Table of mean nearest-neighbour distance, surface energy, work function and band gap for films with (11-20) faces that contain lead

The following mean nearest-neighbour distance, surface energy, work function and band gap of 9 films with (11-20) faces that contain lead come from calculations I ran in VASP with PBEsol.

| crystal | crystal structure | film | mean nearest-neighbour distance (Å) | surface energy (J/m²) | work function (eV) | band gap (eV) |
|---|---|---|---|---|---|---|
| SiPbC2(11-20) | R3m | 5.1 Å | 1.8605 | 1.1 | 4.77 | 0.000 |
| SiGePbC(11-20) | P3m1 | 5.7 Å | 2.0699 | 0.9 | 4.84 | 0.000 |
| GePb2C(11-20) | R3m | 4.9 Å | 2.2137 | 0.7 | 4.13 | 0.000 |
| Pb3SeS2(11-20) | P-3m1 | 6.3 Å | 2.8766 | 0.6 | 4.23 | 0.000 |
| Pb2SeS(11-20) | R-3m | 6.4 Å | 2.8931 | 0.6 | 4.38 | 0.000 |
| Pb5TeSe4(11-20) | R-3m | 6.5 Å | 2.8951 | 0.6 | 4.36 | 0.000 |
| SnPbSe2(11-20) | R-3m | 6.4 Å | 2.8893 | 0.6 | 4.18 | 0.000 |
| Pb2TeSe(11-20) | R-3m | 6.7 Å | 3.0281 | 0.5 | 4.45 | 0.000 |
| CdPb(11-20) | R-3m | 10.1 Å | 3.0454 | 0.4 | 3.92 | 0.000 |

At the top end of surface energy is SiPbC2(11-20) with 1.1 J/m². At the bottom end is CdPb(11-20) with 0.4 J/m². I see a general tendency for the mean nearest-neighbour distance to decrease as the surface energy increases. Taking only the 3 crystals that contain carbon, the mean surface energy is 0.9 J/m², compared with 0.6 J/m² for all other entries.